### Crystals of space group P3m1: computed mean nearest-neighbour distance and formation energy

Using the unnamed code at the r2SCAN+rVV10 level, we obtain the mean nearest-neighbour distance and formation energy of 12 crystals of space group P3m1, listed in the table. Unlike the other columns, the mean atomic mass results from the formula alone.

<table>
<tr><th>crystal</th><th>mean nearest-neighbour distance (Å)</th><th>mean atomic mass (u)</th><th>formation energy (eV/atom)</th></tr>
<tr><td>Mg2Zn4Se5S</td><td>2.44</td><td>61.42</td><td>-1.0409</td></tr>
<tr><td>ScInN2</td><td>2.15</td><td>46.95</td><td>-1.0717</td></tr>
<tr><td>Al2In4Sb5P</td><td>2.67</td><td>96.08</td><td>-0.2057</td></tr>
<tr><td>Si2Sn</td><td>2.47</td><td>58.29</td><td>0.1555</td></tr>
<tr><td>AlB5Sb2N4</td><td>1.85</td><td>31.72</td><td>0.3680</td></tr>
<tr><td>LiCoIrSi</td><td>2.35</td><td>71.54</td><td>-0.4958</td></tr>
<tr><td>Re2WTe2Se2S2</td><td>2.54</td><td>114.84</td><td>-0.2496</td></tr>
<tr><td>ZrSi3O8</td><td>1.63</td><td>25.29</td><td>-3.0340</td></tr>
<tr><td>NbSeS</td><td>2.53</td><td>67.98</td><td>-1.1326</td></tr>
<tr><td>Sc4In2Sb3N3</td><td>2.36</td><td>68.06</td><td>-0.7200</td></tr>
<tr><td>Si2SnC3</td><td>1.87</td><td>35.15</td><td>0.5543</td></tr>
<tr><td>HfNbV2N4</td><td>2.12</td><td>53.66</td><td>-1.3838</td></tr>
</table>

The mean nearest-neighbour distance is largest for Al2In4Sb5P, at 2.67 Å, and smallest for ZrSi3O8, at 1.63 Å. The mean nearest-neighbour distance and the mean atomic mass tend to move together: where the mean nearest-neighbour distance is larger, the mean atomic mass is usually higher too.

A comparison of Si2Sn and LiCoIrSi runs against this tendency. Si2Sn has the larger mean nearest-neighbour distance of the two (2.47 Å against 2.35 Å), while its mean atomic mass (58.29 u) is lower than that of LiCoIrSi (71.54 u). Re2WTe2Se2S2 and NbSeS have nearly the same mean nearest-neighbour distance (2.54 Å and 2.53 Å), but clearly different values of the mean atomic mass (114.84 u and 67.98 u).